The table lists the volume per atom, transverse speed of sound and longitudinal speed of sound of 12 crystals that contain cadmium, calculated with PBE+D3(BJ) in CP2K.

| crystal | structure | volume per atom (Å³) | transverse speed of sound (km/s) | longitudinal speed of sound (km/s) |
|---|---|---|---|---|
| CdS | rock salt | 20.36 | 2.529 | 4.6 |
| CdSe | rock salt | 22.77 | 2.154 | 4.0 |
| CdSnAs2 | I-42d | 28.62 | 2.020 | 3.9 |
| CdSnAs2 | P-4m2 | 28.64 | 1.935 | 3.8 |
| CdS | zinc blende | 25.57 | 1.821 | 4.1 |
| Cd3SeS2 | I-4m2 | 26.47 | 1.726 | 3.9 |
| CdS | NiAs type | 20.60 | 1.614 | 4.1 |
| CdSe | zinc blende | 28.99 | 1.596 | 3.6 |
| Cd3HgSe2S2 | Pmm2 | 27.12 | 1.557 | 3.5 |
| CdHgS2 | P-4m2 | 25.72 | 1.549 | 3.6 |
| Cd4TeSe3 | P-43m | 30.45 | 1.523 | 3.4 |
| CdHgTeS | P-4m2 | 30.26 | 1.242 | 3.1 |

Crystals with a higher longitudinal speed of sound mostly had a smaller volume per atom. CdSnAs2 (I-42d) was an exception when compared with CdHgS2. Its longitudinal speed of sound was higher, 3.9 km/s against 3.6 km/s, and yet its volume per atom was larger, 28.62 Å³ against 25.72 Å³.